Point defects in crystals that contain titanium and their calculated maximum gap near the Fermi level and maximum atomic spin moment

The table lists the maximum gap near the Fermi level and maximum atomic spin moment of 11 point defects in crystals that contain titanium, calculated with HSE06 in the unnamed plane-wave code. The structures used here are those obtained from an earlier relaxation with PBEsol.

```
crystal,crystal structure,defect,max. gap near the Fermi level (eV),max. spin moment of an atom (μB)
HfTiCo2Sb2,R3m,"Co-on-Hf antisite, cell of 24 atoms",0.7,2.2
KLaTi2O6,Amm2,"Ti vacancy, cell of 39 atoms",1.3,0.9
BaSrTi2O6,Pmm2,"Ti vacancy, cell of 29 atoms",1.8,0.7
TiSi2Ge3N8,Pm,"S-doped, cell of 42 atoms",2.0,0.4
ZrTiO4,P2/c,"Ti vacancy, cell of 35 atoms",2.2,0.8
HfTi3O8,C222,"In-doped, cell of 36 atoms",2.3,0.7
BaTiO3,P4mm,"Ti vacancy, cell of 39 atoms",2.4,0.6
HfTiPb2O6,P4mm,"Ti vacancy, cell of 39 atoms",2.4,0.6
SrTiO3,P6_3/mmc,"Ti vacancy (site 1 of 2), cell of 29 atoms",3.0,0.5
Ti2SnO6,C2,"Li interstitial, cell of 37 atoms",3.6,0.1
TiSi2O6,C222,"Ta-doped, cell of 36 atoms",3.7,0.3
```

- In general, the maximum gap near the Fermi level is smaller where the maximum atomic spin moment is larger, although the trend is not strict.
- The Ti vacancy in BaTiO3 and S-doped TiSi2Ge3N8 run against this tendency. The maximum atomic spin moment of the Ti vacancy in BaTiO3 is larger (0.6 μB against 0.4 μB), yet its maximum gap near the Fermi level is larger (2.4 eV against 2.0 eV).
- In terms of maximum atomic spin moment, the Co-on-Hf antisite in HfTiCo2Sb2 (2.2 μB) and the Li interstitial in Ti2SnO6 (0.1 μB) mark the two ends of the range.